Table: elastic constant C44 and transverse speed of sound of crystals that contain germanium

For 13 crystals that contain germanium, the elastic constant C44 and transverse speed of sound were calculated with PBEsol in VASP. The results are given below. The mean atomic mass is not a calculated result but follows directly from the formula.

<table>
<tr><th>crystal</th><th>structure</th><th>mean atomic mass (u)</th><th>C44 (GPa)</th><th>transverse speed of sound (km/s)</th></tr>
<tr><td>ZrGe2O6</td><td>P-31m</td><td>36.9</td><td>144.75</td><td>4.489</td></tr>
<tr><td>CaGe2PbO6</td><td>Fm-3m</td><td>48.9</td><td>140.87</td><td>4.001</td></tr>
<tr><td>Cr3Ge</td><td>Pm-3n</td><td>57.2</td><td>133.00</td><td>4.221</td></tr>
<tr><td>LiCo2Ge</td><td>Heusler</td><td>49.4</td><td>129.42</td><td>3.683</td></tr>
<tr><td>Hf3GeO8</td><td>R-3</td><td>61.3</td><td>101.01</td><td>3.263</td></tr>
<tr><td>ZrPtGe2</td><td>P4/nmm</td><td>107.9</td><td>87.31</td><td>2.734</td></tr>
<tr><td>Ge3Se2S</td><td>P-3m1</td><td>68.0</td><td>72.20</td><td>3.040</td></tr>
<tr><td>LaTaSiGeO8</td><td>I-4m2</td><td>45.7</td><td>65.81</td><td>3.454</td></tr>
<tr><td>TaWGe</td><td>I4mm</td><td>145.8</td><td>59.73</td><td>2.308</td></tr>
<tr><td>YTaSiGeO8</td><td>I-4</td><td>41.5</td><td>58.33</td><td>3.465</td></tr>
<tr><td>Ge3Pb</td><td>P-4m2</td><td>106.3</td><td>37.11</td><td>2.085</td></tr>
<tr><td>GeSn3S4</td><td>R3m</td><td>69.6</td><td>35.94</td><td>1.929</td></tr>
<tr><td>NiPtGe</td><td>P4/nmm</td><td>108.8</td><td>21.86</td><td>1.740</td></tr>
</table>

The largest and smallest values of transverse speed of sound are found for ZrGe2O6 (4.489 km/s) and NiPtGe (1.740 km/s) respectively. As a rule, the transverse speed of sound rises as the elastic constant C44 rises, although individual crystals deviate. ZrPtGe2 is an exception to this: its elastic constant C44 is higher than that of YTaSiGeO8 (87.31 GPa against 58.33 GPa), yet its transverse speed of sound is lower (2.734 km/s against 3.465 km/s). A mean transverse speed of sound of 3.734 km/s is found for the 5 crystals that contain oxygen. The other crystals average 2.717 km/s. These calculations do not establish that every crystal listed can be made. Some are known only on paper.